**Computed mean nearest-neighbour distance and lattice parameter b, crystals of space group Fmmm that contain silicon**

Scope: 11 crystals of space group Fmmm that contain silicon. Quantities: mean nearest-neighbour distance and lattice parameter b. Method: PBEsol, run in the unnamed plane-wave code.

<table>
<tr><th>crystal</th><th>mean nearest-neighbour distance (Å)</th><th>b (Å)</th></tr>
<tr><td>CdSi4</td><td>2.434</td><td>5.94</td></tr>
<tr><td>W2MoSi6</td><td>2.589</td><td>7.82</td></tr>
<tr><td>AgSi4</td><td>2.405</td><td>6.08</td></tr>
<tr><td>NbMoSi</td><td>2.558</td><td>8.38</td></tr>
<tr><td>TaNbSi</td><td>2.593</td><td>8.68</td></tr>
<tr><td>HgSi4</td><td>2.445</td><td>5.93</td></tr>
<tr><td>HfTaSi</td><td>2.643</td><td>8.74</td></tr>
<tr><td>VW2Si6</td><td>2.570</td><td>7.80</td></tr>
<tr><td>TaW2Si6</td><td>2.617</td><td>7.91</td></tr>
<tr><td>TaMoSi</td><td>2.551</td><td>8.41</td></tr>
<tr><td>NbW2Si6</td><td>2.618</td><td>7.93</td></tr>
</table>

- The lattice parameter b is largest for HfTaSi, at 8.74 Å, and smallest for HgSi4, at 5.93 Å.
- As a rule, the lattice parameter b is larger for the crystals whose mean nearest-neighbour distance is larger.
- Compare W2MoSi6 and TaMoSi. The mean nearest-neighbour distance is 2.589 Å for W2MoSi6 and 2.551 Å for TaMoSi, and the lattice parameter b is 7.82 Å for W2MoSi6 and 8.41 Å for TaMoSi. The crystal with the larger mean nearest-neighbour distance thus has the smaller lattice parameter b, against the tendency.
- Another deviation occurs between HgSi4 and AgSi4. The mean nearest-neighbour distance is larger for HgSi4 (2.445 Å) than for AgSi4 (2.405 Å), whereas the lattice parameter b is smaller for HgSi4 (5.93 Å) than for AgSi4 (6.08 Å).
- Series with one element exchanged down a group: VW2Si6 7.80 Å, NbW2Si6 7.93 Å, TaW2Si6 7.91 Å. The lattice parameter b follows no single direction.